The table lists the elastic constant C44, volume per atom, band gap and elastic constant C12 of 6 crystals of space group P4/nmm that contain arsenic, calculated with PBE in VASP.

| crystal | C44 (GPa) | volume per atom (Å³) | band gap (eV) | C12 (GPa) |
|---|---|---|---|---|
| TaAsO5 | 50.6 | 13.2 | 3.5 | 56.24 |
| NbAsO5 | 37.9 | 13.6 | 3.2 | 54.40 |
| LiBeAs | 35.2 | 14.5 | 1.0 | 6.46 |
| BaZnAsF | 19.9 | 21.9 | 0.3 | 23.16 |
| MoSiAs | 87.1 | 15.6 | 0.0 | 138.61 |
| WSiAs | 91.4 | 15.7 | 0.0 | 146.63 |

The elastic constant C12 is highest for WSiAs (146.63 GPa) and lowest for LiBeAs (6.46 GPa). Crystals with a higher elastic constant C44 tend to have a higher elastic constant C12 as well. LiBeAs departs from this trend. Its elastic constant C44 is higher than that of BaZnAsF (35.2 GPa against 19.9 GPa), yet its elastic constant C12 is lower (6.46 GPa against 23.16 GPa).